Computed formation energy and density of states near the Fermi level for crystals that contain yttrium

Listed here are 12 crystals that contain yttrium with their formation energy and density of states near the Fermi level, calculated with r2SCAN in the unnamed code.

\begin{tabular}{lrrr}
\hline
crystal & structure & formation energy (eV/atom) & DOS within 0.2 eV of the Fermi level (states/eV per atom) \\
\hline
Th3Y & Cu3Au type & 0.041 & 1.38 \\
LiY6In & P-6m2 & -0.076 & 1.23 \\
YCu & CsCl type & -0.244 & 0.54 \\
YIr5 & P6/mmm & -0.302 & 1.18 \\
Y2AlRe2Sb & Amm2 & -0.328 & 0.64 \\
YSn3 & Cu3Au type & -0.411 & 0.52 \\
La3YN & Pm-3m & -0.563 & 0.97 \\
YNi2Ge2 & I4/mmm & -0.724 & 0.62 \\
YGa2 & P6/mmm & -0.787 & 0.35 \\
YTiGe & P4/nmm & -0.796 & 0.92 \\
Y3HfN4 & Cmmm & -1.984 & 0.14 \\
Y2BiO2 & I4/mmm & -2.955 & 0.12 \\
\hline
\end{tabular}

At 0.041 eV/atom, the formation energy of Th3Y is the highest in the set. The formation energy of Y2BiO2 is the lowest, at -2.955 eV/atom. Crystals with a higher density of states near the Fermi level mostly have a higher formation energy as well. La3YN and YCu go against this tendency. The density of states near the Fermi level of La3YN is higher (0.97 states/eV per atom against 0.54 states/eV per atom), yet its formation energy is lower (-0.563 eV/atom against -0.244 eV/atom).